Calculated mean nearest-neighbour distance and electron affinity for 20 films that contain magnesium follow. Method: r2SCAN, program: unnamed code.

| crystal | crystal structure | film | mean nearest-neighbour distance (Å) | electron affinity (eV) |
|---|---|---|---|---|
| MgVO3(110) | Cmcm | 9.3 Å | 1.7785 | 3.1 |
| MgSc2GeO6(010) | P2_1/c | 8.0 Å | 1.9104 | 3.0 |
| MgMoN2(11-20) | P6_3/mmc | 4.3 Å | 1.9190 | 3.8 |
| MgZn2O3(010) | Cmc2_1 | 17.0 Å | 1.9327 | 4.3 |
| Mg2ZnCdO4(010) | Amm2 | 16.0 Å | 1.9657 | 4.5 |
| Mg3ZnO4(11-20) | R-3m | 7.5 Å | 2.0292 | 2.9 |
| MgGeP2(010) | Pna2_1 | 4.1 Å | 2.2794 | 4.2 |
| Mg2Zn2SeS3(11-20) | P3m1 | 7.9 Å | 2.3354 | 3.1 |
| MgZnSeS(11-20) | P3m1 | 6.0 Å | 2.3563 | 3.1 |
| MgNb2S4(001) | Pnnm | 5.0 Å | 2.3953 | 4.6 |
| Mg2CdSeS2(010) | Cmc2_1 | 7.1 Å | 2.4170 | 3.4 |
| Mg2Hg2SeS3(11-20) | R3m | 10.5 Å | 2.4550 | 4.4 |
| Mg2Zn3TeSe4(11-20) | R3m | 8.2 Å | 2.4634 | 3.4 |
| Mg4Se3S(11-20) | P-6m2 | 8.9 Å | 2.5175 | 2.8 |
| Mg2Cd2HgTeSe4(100) | C2 | 4.8 Å | 2.5262 | 4.3 |
| MgSe(11-20) | wurtzite | 10.6 Å | 2.5268 | 3.0 |
| MgCdSe2(11-20) | R3m | 6.5 Å | 2.5456 | 3.6 |
| MgZn4Te5(11-20) | R3m | 6.5 Å | 2.6148 | 3.5 |
| MgZnTe2(110) | I-42d | 15.5 Å | 2.6609 | 3.2 |
| MgTe(10-10) | – | 7 Å, Te at the surface | 2.9218 | 3.9 |

No clear link between electron affinity and mean nearest-neighbour distance appears in these data. MgTe(10-10) has the largest mean nearest-neighbour distance, 2.9218 Å. MgVO3(110) has the smallest, 1.7785 Å.